# Band gap and density of crystals that contain arsenic

The band gap and density of 14 crystals that contain arsenic were computed with r2SCAN+D3(BJ) in VASP 6.6.1. The table collects the results.

```
crystal      structure  band gap (eV)  density (g/cm³)
AlGaAsP           P3m1           1.56              4.0
AlIn2BiAs2          Cm           0.00              5.9
As2Te2S             Cm           0.29              5.4
SbAs               R3m           0.00              6.4
BiAs3Te5Se          Cm           0.23              6.5
Al4SbAs3         P-43m           1.07              3.9
SbAsTeSe2         P2/m           0.28              6.0
In2As3P4N3        P3m1           0.00              3.1
AlBAs2            Pmm2           0.57              3.5
Al2As3P4N3        P3m1           0.00              2.3
AlB3As2N2         Imm2           0.32              3.3
Al3InSb2As2       Amm2           0.70              4.5
GeAsSe            Pnna           1.89              4.9
Ga2In2AsP3          Pm           0.71              4.8
```

Averaged over the 3 crystals that contain nitrogen, the band gap is 0.11 eV. The other crystals average 0.66 eV. Across the table, the band gap does not predict the density in any clear way.